# Table of elastic constant C33, elastic constant C13 and shear modulus for crystals of space group R3

I ran PET-MAD-S 1.6 calculations in UPET 0.3.1 for 10 crystals of space group R3. The table gives their elastic constant C33, elastic constant C13 and shear modulus. Unlike the other columns, the mean atomic mass is fixed by the formula.

```
crystal    C33 (GPa)  mean atomic mass (u)  C13 (GPa)  shear modulus (GPa)
SiGe           113.7                 50.36      35.78                   54
Ag3SBr          46.6                 87.11      31.76                    9
GePb6C5        149.3                114.66      32.25                   41
Hf3Si3N8       392.1                 52.27      94.79                   81
Al3Pd4Pb       192.0                 89.23      94.43                   47
HfCd2GeO6      197.1                 57.19      98.74                   55
CuPdSn2        148.3                101.85      63.53                   24
Ag3SI           52.4                 96.51      33.71                   10
Ag3SCl          51.0                 78.22      33.94                    8
Si3Pb3N8       305.5                 58.42     112.08                   46
```

Hf3Si3N8 comes out with the highest elastic constant C33, 392.1 GPa. At the other end is Ag3SBr, with 46.6 GPa. Crystals with a higher elastic constant C13 mostly have a higher elastic constant C33 as well. It is a tendency, not a strict rule. SiGe is one case that doesn't fit. Its elastic constant C13 of 35.78 GPa is higher than the 32.25 GPa of GePb6C5. Its elastic constant C33 of 113.7 GPa is lower than the 149.3 GPa of GePb6C5. Split the table by whether the crystals contain sulfur. The 3 that do average 50.0 GPa in elastic constant C33, the others 214.0 GPa. Hf3Si3N8 and Al3Pd4Pb have nearly the same elastic constant C13, 94.79 GPa and 94.43 GPa. Their elastic constant C33 differs clearly, 392.1 GPa against 192.0 GPa. Only one element changes along Ag3SCl 51.0 GPa, Ag3SBr 46.6 GPa, Ag3SI 52.4 GPa, going down a group. The elastic constant C33 doesn't rise or fall all the way.